Calculated formation energy and volume per atom of crystals that contain indium

This table holds calculated formation energy and volume per atom of 8 crystals that contain indium. Method: optB88-vdW, program: CP2K. The mean atomic mass follows directly from the composition and was not calculated.

```json
[
  {"crystal": "InTl2Bi3", "structure": "P4/mmm", "mean atomic mass (u)": 191.8, "formation energy (eV/atom)": 0.06, "volume per atom (Å³)": 32.7},
  {"crystal": "Lu3InC", "structure": "Pm-3m", "mean atomic mass (u)": 130.3, "formation energy (eV/atom)": -0.63, "volume per atom (Å³)": 21.5},
  {"crystal": "GaIn3Se4", "structure": "Pm", "mean atomic mass (u)": 91.3, "formation energy (eV/atom)": -0.53, "volume per atom (Å³)": 29.4},
  {"crystal": "AlGaIn2As4", "structure": "Pm", "mean atomic mass (u)": 78.3, "formation energy (eV/atom)": -0.33, "volume per atom (Å³)": 26.8},
  {"crystal": "In2CdS4", "structure": "spinel", "mean atomic mass (u)": 67.2, "formation energy (eV/atom)": -0.79, "volume per atom (Å³)": 24.1},
  {"crystal": "LiIn", "structure": "Fd-3m", "mean atomic mass (u)": 60.9, "formation energy (eV/atom)": -0.27, "volume per atom (Å³)": 20.7},
  {"crystal": "InAgTcCl6", "structure": "R3", "mean atomic mass (u)": 59.2, "formation energy (eV/atom)": -0.95, "volume per atom (Å³)": 23.8},
  {"crystal": "ZnIn4SiN6", "structure": "Cm", "mean atomic mass (u)": 53.1, "formation energy (eV/atom)": -0.30, "volume per atom (Å³)": 14.2}
]
```

- Crystals with a higher mean atomic mass mostly have a larger volume per atom as well.
- Compare Lu3InC and AlGaIn2As4: the mean atomic mass is higher for Lu3InC (130.3 u, against 78.3 u), but the volume per atom is smaller (21.5 Å³, against 26.8 Å³).
- The largest volume per atom belongs to InTl2Bi3 (32.7 Å³), the smallest to ZnIn4SiN6 (14.2 Å³).